Here you will find calculated values of the densities of states near the Fermi level for 7 crystals that contain titanium. The calculations were done with LDA in CP2K 2026.2. Before these calculations, all structures were relaxed with a different method, PBE. The column with the mean atomic mass is derived from the formula of each crystal rather than calculated.

```
crystal   structure  mean atomic mass (u)  DOS within 0.2 eV of the Fermi level (states/eV per atom)
Ti5C2N3      I4/mmm                 30.54                                                        0.3
Ti5CN4         Immm                 30.74                                                        0.4
TiSi2          Cmcm                 34.68                                                        0.3
TiAl4Cu        Amm2                 36.56                                                        0.3
TiV3SnC3       P3m1                 44.43                                                        0.9
TiMoN         I-4m2                 52.61                                                        0.6
Ti3Co2Mo       Fmm2                 59.57                                                        1.3
```

As a general tendency, the mean atomic mass is higher where the density of states near the Fermi level is higher. Compare Ti5CN4 with TiAl4Cu. Although Ti5CN4 has the higher density of states near the Fermi level (0.4 states/eV per atom, against 0.3 states/eV per atom for TiAl4Cu), its mean atomic mass of 30.74 u is lower than the 36.56 u of TiAl4Cu.